## Minimum direct gaps for crystals of space group Pna2_1

The table holds calculated minimum direct gaps. It covers 10 crystals of space group Pna2_1. The method is PBE, and the program is VASP 6.6.1. The column of mean atomic mass comes from the chemical formula alone.

```
crystal	mean atomic mass (u)	minimum direct gap (eV)
InAlN2	42	1.516
LiInSe2	70	1.639
ScBN2	21	1.894
MgGeN2	31	2.635
LaTiTaO6	52	3.014
ScAlN2	25	3.060
ScGaN2	36	3.268
NaAlO2	20	3.857
Al2O3	20	4.830
BeSiN2	16	5.298
```

The minimum direct gap ranges from 1.516 eV for InAlN2 to 5.298 eV for BeSiN2. The mean atomic masses mostly run against the minimum direct gaps. A crystal with a larger minimum direct gap usually has a lower mean atomic mass. ScGaN2 and ScBN2 are one exception to this. The minimum direct gap of ScGaN2 is larger (3.268 eV against 1.894 eV). Its mean atomic mass is higher (36 u against 21 u). Compare LaTiTaO6 with ScAlN2. Their minimum direct gaps nearly match, at 3.014 eV and 3.060 eV. Their mean atomic masses do not, at 52 u and 25 u. The 3 crystals that contain oxygen have a mean minimum direct gap of 3.900 eV. The others have a mean of 2.759 eV. In ScBN2 1.894 eV, ScAlN2 3.060 eV, ScGaN2 3.268 eV, one element goes down its group of the periodic table. The minimum direct gap increases steadily along the series.